This table collects 18 crystals that contain gallium together with their effective electron mass and band gap. The values come from calculations with LDA, run in CP2K. A different method, r2SCAN+D3(BJ), was used earlier to relax the crystal structures. With LDA, calculated band gaps are usually smaller than the measured ones.

| crystal | structure | electron mass (mₑ) | band gap (eV) |
|---|---|---|---|
| Ga2InTeSe2 | Cm | 0.08 | 0.306 |
| GaIn3Te2S2 | P3m1 | 0.10 | 0.313 |
| Ga2TeSe | P6_3mc | 0.10 | 0.358 |
| Ga3InSe4 | P3m1 | 0.08 | 0.431 |
| Ga3In3Te4Se2 | Cm | 0.19 | 0.455 |
| GaIn3Se2S2 | P3m1 | 0.10 | 0.469 |
| Al2Ga6TeSe7 | P3m1 | 0.12 | 0.475 |
| Ga5In3Se6S2 | P3m1 | 0.10 | 0.543 |
| GaSe | P6_3mc | 0.10 | 0.683 |
| GaSe | P6_3/mmc | 0.10 | 0.699 |
| Ga4Se3S | P3m1 | 0.13 | 0.815 |
| Ga4Se3S | Cm | 0.12 | 0.857 |
| GaTe | C2/m | 0.17 | 0.858 |
| AlGa2BP4 | Pmm2 | 0.35 | 0.867 |
| Ga3InS4 | P3m1 | 0.16 | 1.060 |
| Ga2Ge4O11 | P-1 | 0.37 | 1.849 |
| AlGa2BN4 | Pmm2 | 0.31 | 2.250 |
| GaB5N6 | P-62m | 0.96 | 3.709 |

- Crystals with a larger band gap mostly have a larger effective electron mass as well.
- Here is one case that does not fit: the band gap is 0.699 eV for GaSe (P6_3/mmc) and 0.455 eV for Ga3In3Te4Se2, while the effective electron mass is 0.10 mₑ for GaSe (P6_3/mmc) and 0.19 mₑ for Ga3In3Te4Se2, so GaSe (P6_3/mmc) has the smaller effective electron mass of the two.
- If you take only the 3 crystals that contain boron, their effective electron mass averages 0.54 mₑ, compared with 0.13 mₑ for the rest.